This table holds 8 films that contain boron. The work function and density of states near the Fermi level shown for each were calculated with PBE in SIESTA. The crystal structures come from an earlier relaxation with PBEsol.

```
crystal           crystal structure                    film  work function (eV)  DOS within 0.2 eV of the Fermi level (states/eV per atom)
NiB(001)                       Cmcm                   7.4 Å                 5.0                                                       0.33
CoNiB2(100)                  P2_1/m                  11.1 Å                 4.9                                                       0.60
Co2W2BP(010)                 Pmn2_1                  17.5 Å                 4.8                                                       0.75
Co2B(101)                    I4/mcm                   7.9 Å                 4.4                                                       1.18
LuNi2B2C(100)                I4/mmm                   5.1 Å                 4.0                                                       0.52
CoNiB(010)                     Ima2                   4.9 Å                 3.9                                                       1.05
Sc3Zr2B10(11-20)                  –  8 Å, Zr at the surface                 3.6                                                       0.46
ScTaB2(100)                  Pmn2_1                   6.3 Å                 3.2                                                       0.41
```

Of all entries, NiB(001) has the largest work function, at 5.0 eV, and ScTaB2(100) the smallest, at 3.2 eV. Sorting the table by work function does not bring the density of states near the Fermi level values into any recognizable order.